# Table of density and mean nearest-neighbour distance for crystals of space group R3m

Here we collect the density and mean nearest-neighbour distance of 9 crystals of space group R3m. The values come from calculations with LDA, run in SIESTA. The column for mean atomic mass does not come from the calculations. It is taken from the formula.

\begin{tabular}{lrrr}
\hline
crystal & density (g/cm³) & mean atomic mass (u) & mean nearest-neighbour distance (Å) \\
\hline
Ga2In3Sb5 & 5.8 & 109.27 & 2.70 \\
Sb2TeSeS & 6.0 & 96.43 & 2.86 \\
GaSbAs2 & 5.2 & 85.33 & 2.52 \\
Cd2SeS & 5.4 & 83.96 & 2.53 \\
Ga2In3As3P2 & 5.2 & 77.06 & 2.48 \\
MoGeSnC & 7.2 & 74.83 & 2.21 \\
Zn3CdHgS5 & 5.2 & 66.94 & 2.35 \\
Al2SbP & 3.5 & 51.67 & 2.44 \\
ZrSi4Ge4C & 4.4 & 50.61 & 2.25 \\
\hline
\end{tabular}

The mean nearest-neighbour distance is largest for Sb2TeSeS, at 2.86 Å. It is smallest for MoGeSnC, at 2.21 Å. The mean atomic mass tends to follow the mean nearest-neighbour distance. When the mean nearest-neighbour distance is larger, the mean atomic mass is mostly higher. Al2SbP and MoGeSnC go against this trend. Al2SbP has the larger mean nearest-neighbour distance of the two, 2.44 Å against 2.21 Å. Yet its mean atomic mass is lower: 51.67 u against 74.83 u.